Below are calculated values of the effective electron mass and band gap for 10 crystals that contain tin. The method throughout was rev-vdW-DF2, run in CP2K. These runs used structures relaxed previously with r2SCAN. The mean atomic mass given in the table is simply taken from the formula of each crystal.

```
crystal	electron mass (mₑ)	band gap (eV)	mean atomic mass (u)
BaSnS2 (P2_1/c)	0.73	1.702	80.0
Si2SnO6 (C222)	0.59	3.401	30.1
Ba2ZrSnO6 (Fm-3m)	0.45	4.012	58.1
Mg4ZrSnO8 (P2/m)	0.41	3.570	31.1
Si3SnO8 (P2/m)	0.41	3.033	27.6
Si3Sn3N8 (R3)	0.24	1.534	39.5
CaSnO3 (cubic perovskite)	0.21	1.636	41.4
GeSnO4 (Pnc2)	0.18	1.321	42.6
SnC (P3m1)	0.14	1.673	65.4
In2Sn2O7 (Fd-3m)	0.14	0.569	52.6
```

Where the band gap is larger, the effective electron mass is mostly larger as well, though not in every case. It does not hold for Mg4ZrSnO8 against BaSnS2: band gap 3.570 eV against 1.702 eV, but effective electron mass 0.41 mₑ against 0.73 mₑ, so the effective electron mass of Mg4ZrSnO8 is smaller. With a band gap of 1.702 eV, BaSnS2 is very near SnC at 1.673 eV. The effective electron mass is another matter: 0.73 mₑ against 0.14 mₑ.